# Data: formation energy, volume per atom and density of crystals of three elements

Calculated formation energy, volume per atom and density of 9 crystals of three elements are given below. Method: PBEsol. Program: VASP. Mean atomic mass: from the formula, not from the calculations.

```
crystal             formation energy (eV/atom)  volume per atom (Å³)  density (g/cm³)  mean atomic mass (u)
Hf3Nb2O10 (I4/mmm)                       -3.14                 10.36             9.41                 58.75
Mg4Ta2O9 (P3c1)                          -2.91                 10.78             6.19                 40.21
WMo3O8 (Cmmm)                            -2.03                 10.92             7.60                 49.97
K2PtF4 (I4/mmm)                          -1.90                 17.85             4.64                 49.90
K2SnO2 (Immm)                            -1.14                 20.19             3.76                 45.78
Ta5NbN3 (Cm)                             -1.07                 13.13            14.61                115.52
CsSc2P2 (I4/mmm)                         -0.98                 29.48             3.21                 56.95
LaScIr4 (F-43m)                          -0.65                 17.60            14.98                158.79
Ge2SnSe3 (P-3m1)                         -0.30                 23.06             6.01                 83.48
```

Volume per atom ranges from 10.36 Å³ for Hf3Nb2O10 to 29.48 Å³ for CsSc2P2. Formation energy and volume per atom tend to rise together: where formation energy is higher, volume per atom is mostly larger. Ta5NbN3 and K2PtF4 depart from this. The formation energy of Ta5NbN3 is higher (-1.07 eV/atom against -1.90 eV/atom), but its volume per atom is smaller (13.13 Å³ against 17.85 Å³). Of the crystals listed, 4 contain oxygen. Their mean volume per atom is 13.06 Å³, against 20.22 Å³ for the others.